# Table of volume per atom, maximum zone-centre phonon frequency without LO shift and density for crystals of space group Fd-3m

For 10 crystals of space group Fd-3m, the table gives the volume per atom, maximum zone-centre phonon frequency without LO shift and density calculated with PET-OMat-S in UPET. The mean atomic mass is not a calculated result but follows from the formula.

| crystal | volume per atom (Å³) | mean atomic mass (u) | max. phonon at Γ, no LO shift (cm⁻¹) | density (g/cm³) |
|---|---|---|---|---|
| RbMo2O6 | 15.53 | 41.5 | 505.1 | 4.4 |
| NaTl | 28.04 | 113.7 | 145.1 | 6.7 |
| NaAu | 20.63 | 110.0 | 189.5 | 8.9 |
| Zn3O4 | 11.13 | 37.2 | 558.6 | 5.5 |
| CsOs2S6 | 25.30 | 78.4 | 424.1 | 5.1 |
| ZnAu | 16.53 | 131.2 | 129.8 | 13.2 |
| LiAl | 15.92 | 17.0 | 361.3 | 1.8 |
| RbOs2S6 | 24.95 | 73.1 | 436.9 | 4.9 |
| AlIn | 22.64 | 70.9 | 133.1 | 5.2 |
| KOs2S6 | 24.68 | 68.0 | 439.1 | 4.6 |

Of all entries, Zn3O4 has the highest maximum zone-centre phonon frequency without LO shift, at 558.6 cm⁻¹, and ZnAu the lowest, at 129.8 cm⁻¹. As a rule, a higher mean atomic mass goes with a lower maximum zone-centre phonon frequency without LO shift in this table, though not in every case. One exception is KOs2S6: its mean atomic mass is higher than that of LiAl (68.0 u against 17.0 u), yet its maximum zone-centre phonon frequency without LO shift is higher (439.1 cm⁻¹ against 361.3 cm⁻¹). Another such case involves NaAu and AlIn. Although the mean atomic mass of NaAu (110.0 u) is higher than that of AlIn (70.9 u), the maximum zone-centre phonon frequency without LO shift of NaAu is higher, at 189.5 cm⁻¹ compared with 133.1 cm⁻¹. The 3 crystals that contain sulfur have a mean maximum zone-centre phonon frequency without LO shift of 433.4 cm⁻¹, the others one of 288.9 cm⁻¹.